**Crystals of space group I-4 that contain tellurium: density and mean nearest-neighbour distance**

Here we compare density and mean nearest-neighbour distance for 16 crystals of space group I-4 that contain tellurium. The values come from calculations with PET-MAD-S 1.6, run in UPET. Mean atomic mass needs no calculation. The formula alone gives it.

\begin{tabular}{lrrr}
\hline
crystal & density (g/cm³) & mean nearest-neighbour distance (Å) & mean atomic mass (u) \\
\hline
Tl2CuAgTe4 & 6.82 & 2.683 & 136 \\
LiCuHgPbTe4 & 6.31 & 2.667 & 124 \\
Ga2HgTe4 & 6.18 & 2.671 & 121 \\
CdCu2GeTe4 & 5.94 & 2.610 & 103 \\
In2CuAgTe4 & 5.89 & 2.674 & 114 \\
ZnGaInTe4 & 5.60 & 2.675 & 109 \\
ZnIn2Te4 & 5.59 & 2.709 & 115 \\
In2CdTe4 & 5.59 & 2.818 & 122 \\
AlGaCu2Te4 & 5.56 & 2.595 & 92 \\
Ga2CdTe4 & 5.54 & 2.671 & 109 \\
ZnGa2Te4 & 5.53 & 2.644 & 102 \\
Al2HgTe4 & 5.51 & 2.667 & 109 \\
AlInCdTe4 & 5.29 & 2.693 & 109 \\
AlGaCdTe4 & 5.19 & 2.666 & 103 \\
Al2CdTe4 & 4.88 & 2.666 & 97 \\
CsLiTeO4 & 3.83 & 2.022 & 47 \\
\hline
\end{tabular}

Of all the crystals here, In2CdTe4 has the largest mean nearest-neighbour distance. Its value is 2.818 Å. The smallest mean nearest-neighbour distance is that of CsLiTeO4, 2.022 Å. Crystals with a higher mean atomic mass mostly have a larger mean nearest-neighbour distance as well. The trend is not strict. Not every crystal fits. LiCuHgPbTe4 has a higher mean atomic mass than AlInCdTe4 (124 u against 109 u), but a smaller mean nearest-neighbour distance (2.667 Å against 2.693 Å). Here is a group series: Al2CdTe4 2.666 Å, Ga2CdTe4 2.671 Å, In2CdTe4 2.818 Å. The mean nearest-neighbour distance increases from each crystal to the next.